### Computed values for crystals that contain silicon: formation energy, volume per atom, density and minimum direct gap

The table covers 11 crystals that contain silicon. Its columns give the formation energy, volume per atom, density and minimum direct gap, as calculated with r2SCAN in VASP.

| crystal | formation energy (eV/atom) | volume per atom (Å³) | density (g/cm³) | minimum direct gap (eV) |
|---|---|---|---|---|
| Mg2SiSnN4 (C2) | -0.9287 | 12.147 | 4.30 | 2.814 |
| Ba2TiSiO6 (Fm-3m) | -3.1686 | 11.748 | 6.31 | 2.620 |
| SiO2 (fluorite) | -1.7143 | 7.753 | 4.29 | 2.675 |
| TaIrSi (half-Heusler) | -0.8420 | 17.302 | 12.84 | 1.757 |
| SiC3 (R3m) | 0.3909 | 8.105 | 3.28 | 3.541 |
| ZnAg2SiS4 (I-42m) | -0.5873 | 20.725 | 4.38 | 1.788 |
| Mg3SiGe2N6 (C2/m) | -0.7228 | 9.063 | 5.04 | 3.511 |
| Hf2Si2SO7 (Cm) | -3.0848 | 12.051 | 6.40 | 4.238 |
| SiGe2 (C2/c) | 0.0089 | 21.813 | 4.40 | 0.881 |
| Si3Sn2 (C2/m) | 0.1195 | 25.323 | 4.22 | 0.484 |
| SrGaSiH (P3m1) | -0.5115 | 18.749 | 4.13 | 1.462 |

The volume per atom and the minimum direct gap tend to move in opposite directions. A larger volume per atom usually goes with a smaller minimum direct gap. Compare Hf2Si2SO7 and SiO2. The volume per atom is 12.051 Å³ for Hf2Si2SO7 and 7.753 Å³ for SiO2. The minimum direct gap is 4.238 eV for Hf2Si2SO7 and 2.675 eV for SiO2. So Hf2Si2SO7 has the larger volume per atom but the larger minimum direct gap. The volume per atom of Mg2SiSnN4, 12.147 Å³, is larger than the 11.748 Å³ of Ba2TiSiO6. Even so, the minimum direct gap of Mg2SiSnN4 is larger, at 2.814 eV compared with 2.620 eV for Ba2TiSiO6. This is also an exception. The 3 crystals that contain oxygen have a mean volume per atom of 10.517 Å³. The others have a mean of 16.653 Å³.